## Change in volume per atom and distance to the site's neighbours for niobium-doped crystals that contain silicon

Each of the 14 niobium-doped crystals that contain silicon below appears with its change in volume per atom and distance to the site's neighbours, computed with SevenNet-l3i5 in SevenNet.

```
crystal,crystal structure,defect,change in volume (%),mean distance to neighbours (Å)
TiSi,Cmmm,"Nb-doped, cell of 32 atoms",0.98,2.811
HfTiSi4,C2/m,"Nb-doped, cell of 36 atoms",-0.71,2.729
TiSi2,Fddd,"Nb-doped, cell of 36 atoms",0.42,2.703
CoSi,P2_13,"Nb-doped, cell of 32 atoms",3.18,2.661
HfTi7Si8,Pm,"Nb-doped, cell of 32 atoms",0.21,2.658
CrSi2,P6_222,"Nb-doped, cell of 27 atoms",3.55,2.611
ZrPtSi,half-Heusler,"Nb-doped, cell of 24 atoms",-1.03,2.557
Zr3SiGe2N8,Imm2,"Nb-doped, cell of 28 atoms",-0.97,2.138
Si3Ge3SnC,Cm,"Nb-doped, cell of 32 atoms",-2.36,2.084
HfSiC2,P3m1,"Nb-doped, cell of 48 atoms",-0.48,2.061
TiSiC2,P3m1,"Nb-doped, cell of 36 atoms",0.67,2.049
TiSiO4,Cmmm,"Nb-doped, cell of 24 atoms",1.98,2.010
Si3Ge3N8,C2,"Nb-doped, cell of 28 atoms",2.12,2.005
Si3N4,P31c,"Nb-doped, cell of 56 atoms",1.96,1.958
```

Among these crystals, the largest change in volume per atom belongs to Nb-doped CrSi2, at 3.55 %, and the smallest to Nb-doped Si3Ge3SnC, at −2.36 %. In this set of crystals, the distance to the site's neighbours does not follow the change in volume per atom in any clear way. A mean change in volume per atom of −0.72 % holds for the 3 crystals that contain carbon, against 1.06 % for all others.